The table lists bulk modulus and density of states near the Fermi level for 8 crystals of space group P4/mmm. All values are calculated with PBE in CP2K.

| crystal | bulk modulus (GPa) | DOS within 0.2 eV of the Fermi level (states/eV per atom) |
|---|---|---|
| AlGaBi2 | 45.76 | 0.56 |
| Ti2InS4I | 52.78 | 0.80 |
| NbSeF2 | 91.05 | 0.53 |
| CdPtS2 | 101.05 | 0.32 |
| TaAl6W | 131.81 | 0.61 |
| PdRu | 237.25 | 1.56 |
| ZrHfN2 | 262.38 | 0.31 |
| WMo3 | 275.72 | 0.57 |

Here, knowing density of states near the Fermi level says little about bulk modulus. WMo3 tops the table in bulk modulus with 275.72 GPa, and AlGaBi2 comes last with 45.76 GPa.